### Computed lattice parameter a and density for a set of crystals of the NiAs type

Calculated values of lattice parameter a and density are reported here for 12 crystals of the NiAs type. They were obtained with VASP 6.6.1 at the PBEsol level. Unlike the other columns, the mean atomic mass is obtained from the formula alone and not from the calculations.

```
crystal  a (Å)  mean atomic mass (u)  density (g/cm³)
ZnIr      3.98                 128.8             12.7
FeSe      3.72                  67.4              7.6
GaP       3.56                  50.3              5.0
LuTe      4.00                 151.3              9.5
ZnTe      4.00                  96.5              7.0
AgAu      4.13                 152.4             12.6
MoSb      4.31                 108.9              8.7
AsTe      3.92                 101.3              6.7
AgRu      2.71                 104.5             11.7
BAs       3.21                  42.9              5.8
MgBi      4.55                 116.6              7.0
VS        3.12                  41.5              5.4
```

There is a broad tendency for the mean atomic mass to increase with the lattice parameter a: entries with a larger lattice parameter a mostly show a higher mean atomic mass. FeSe and AgRu provide a counterexample. The lattice parameter a of FeSe is larger (3.72 Å against 2.71 Å), but the mean atomic mass of FeSe is lower (67.4 u against 104.5 u). The same departure from the trend is seen for MoSb and LuTe: the lattice parameter a is larger for MoSb (4.31 Å) than for LuTe (4.00 Å), but the mean atomic mass of MoSb (108.9 u) is lower than that of LuTe (151.3 u). The values of lattice parameter a span the interval between 2.71 Å, for AgRu, and 4.55 Å, for MgBi.